Table of ionisation energy and minimum direct gap for films with (010) faces

This page collects the ionisation energy and minimum direct gap of 9 films with (010) faces, as calculated with PBE in Quantum ESPRESSO 7.5.

```
crystal           crystal structure                    film  ionisation energy (eV)  minimum direct gap (eV)
GaInAsP(010)                     Cm                   6.2 Å                     5.1                      0.8
Mg2CdHgTe4(010)                  Cm                   9.3 Å                     5.5                      1.6
GaAlP2(010)                  Pmc2_1                   6.7 Å                     5.6                      1.9
B2AsN(010)                       Cm                   7.0 Å                     4.9                      0.5
ZrO2(010)                         –  10 Å, O at the surface                     7.0                      3.3
Mg2Cd3Te4Se(010)                 Cm                   4.6 Å                     5.7                      2.3
Li2AlGaO4(010)                 C2/m                   7.2 Å                     5.8                      2.6
Al2GaAs2P(010)                   Cm                  10.0 Å                     5.3                      1.3
GeSe2(010)                     Fdd2                  10.1 Å                     5.8                      1.1
```

Of all the entries, ZrO2(010) comes out with the highest ionisation energy (7.0 eV) and B2AsN(010) with the lowest ionisation energy (4.9 eV). On the whole, crystals with a larger minimum direct gap also have a higher ionisation energy, though the trend is not strict. Comparing GaAlP2(010) and GeSe2(010) shows an exception. The minimum direct gap is larger for GaAlP2(010) (1.9 eV) than for GeSe2(010) (1.1 eV). The ionisation energy, however, is lower for GaAlP2(010) (5.6 eV) than for GeSe2(010) (5.8 eV).